Here we look at 12 crystals of space group P-6m2 that contain nitrogen. Their Poisson's ratio, elastic constant C33, longitudinal speed of sound and maximum zone-centre phonon frequency without LO shift were calculated with MACE-MPA-0, using MACE 0.3.16, and are collected in the table.

| crystal | Poisson's ratio | C33 (GPa) | longitudinal speed of sound (km/s) | max. phonon at Γ, no LO shift (cm⁻¹) |
|---|---|---|---|---|
| TaNb4N5 | 0.3116 | 799 | 8.22 | 560.19 |
| VCrMo2N4 | 0.2929 | 728 | 8.94 | 561.65 |
| TiNb2N3 | 0.3172 | 720 | 8.64 | 563.77 |
| VMo2N3 | 0.3007 | 712 | 8.54 | 632.83 |
| HfMo2N3 | 0.2979 | 649 | 7.05 | 566.82 |
| TaNb4C2N3 | 0.3391 | 637 | 7.45 | 572.67 |
| Nb3CN2 | 0.3396 | 622 | 7.94 | 512.31 |
| ZrCrN2 | 0.3145 | 617 | 6.83 | 506.28 |
| HfTiN2 | 0.2460 | 559 | 6.91 | 597.26 |
| HfTi5N6 | 0.2322 | 550 | 8.38 | 651.57 |
| Nb2VCN2 | 0.3376 | 527 | 7.61 | 548.91 |
| ZrTaN2 | 0.2809 | 517 | 6.71 | 620.20 |

Of the crystals in the table, HfTi5N6 has the highest maximum zone-centre phonon frequency without LO shift, 651.57 cm⁻¹, and ZrCrN2 the lowest, 506.28 cm⁻¹. Here the maximum zone-centre phonon frequency without LO shift and the Poisson's ratio tend to move in opposite directions. A case that runs against it is TaNb4C2N3, whose maximum zone-centre phonon frequency without LO shift of 572.67 cm⁻¹ exceeds the 560.19 cm⁻¹ of TaNb4N5, while its Poisson's ratio of 0.3391 is higher than the value for TaNb4N5, 0.3116. Splitting the table helps: the 3 crystals that contain hafnium average 605.22 cm⁻¹ in maximum zone-centre phonon frequency without LO shift, while the others average 564.31 cm⁻¹.